# Crystals of space group P-3m1 that contain sulfur and their calculated minimum optical phonon frequency and elastic constant C12

In a series of unnamed-code calculations with rVV10, the minimum optical phonon frequency and elastic constant C12 were determined for 10 crystals of space group P-3m1 that contain sulfur, and the table summarizes the outcome.

| crystal | min. optical phonon at Γ (cm⁻¹) | C12 (GPa) |
|---|---|---|
| In2Ge2S5 | 32 | 40 |
| ZrPt3S8 | −110 | 45 |
| Hf3NbS8 | 61 | 25 |
| NbPt3S8 | −112 | 59 |
| V2Pd3S8 | 74 | 15 |
| ZrNb3S8 | 94 | 32 |
| ZrSn3S8 | 20 | 32 |
| PtSnS4 | 31 | 44 |
| NbSn3S8 | −89 | 39 |
| Sc2Ge2S5 | −44 | 33 |

On the whole, the minimum optical phonon frequency is lower where the elastic constant C12 is higher, even if not every pair of crystals follows this pattern. Not all crystals follow the trend, as In2Ge2S5 and ZrSn3S8 show. The elastic constant C12 is higher for In2Ge2S5 (40 GPa versus 32 GPa), but the minimum optical phonon frequency of In2Ge2S5, 32 cm⁻¹, is higher than that of ZrSn3S8, 20 cm⁻¹. A second departure from this tendency appears for PtSnS4 and NbSn3S8: although PtSnS4 has the higher elastic constant C12 (44 GPa against 39 GPa), its minimum optical phonon frequency of 31 cm⁻¹ is higher than the −89 cm⁻¹ found for NbSn3S8. Of all the crystals listed, ZrNb3S8 shows the highest minimum optical phonon frequency (94 cm⁻¹) and NbPt3S8 the lowest (−112 cm⁻¹). The mean minimum optical phonon frequency amounts to −64 cm⁻¹ among the 3 crystals that contain platinum and to 21 cm⁻¹ among the remaining ones. The phonon frequencies are listed in the table below, and any negative value in it is to be read as an imaginary frequency. An imaginary frequency indicates that the structure, as computed, is not stable in this form.